**Calculated surface energy and electron affinity of films with (010) faces**

The table lists the surface energy and electron affinity of 14 films with (010) faces, calculated with PBE in VASP 6.6.1.

| crystal | crystal structure | film | surface energy (J/m²) | electron affinity (eV) |
|---|---|---|---|---|
| SiGeO4(010) | Cmmm | 6.2 Å | 0.67 | 5.59 |
| TiTaO4(010) | Cmmm | 3.4 Å | 0.78 | 5.27 |
| RuP4(010) | P-1 | 13.2 Å | 1.55 | 5.02 |
| Al2GaAs2P(010) | Imm2 | 12.0 Å | 0.73 | 4.12 |
| Al2GaSb3(010) | Imm2 | 19.8 Å | 0.57 | 4.09 |
| Al4GaSb4As(010) | Cm | 8.7 Å | 0.53 | 4.04 |
| GaAlSb2(010) | Pmc2_1 | 15.2 Å | 0.46 | 4.00 |
| BiSb3Te3Se3(010) | Cm | 8.3 Å | 0.21 | 3.99 |
| ZnWO4(010) | P2/c | 5.8 Å | 0.25 | 3.97 |
| GaIn3Sb4(010) | Cm | 9.3 Å | 0.35 | 3.91 |
| ScAlIn2N4(010) | Cm | 8.6 Å | 1.31 | 3.78 |
| YIn2N3(010) | Immm | 9.7 Å | 0.76 | 3.71 |
| Li4SiGeS6(010) | Cm | 17.7 Å | 0.23 | 3.59 |
| Y2Sc3N5(010) | Immm | 9.4 Å | 1.01 | 3.11 |

No systematic dependence of the electron affinity on the surface energy is apparent.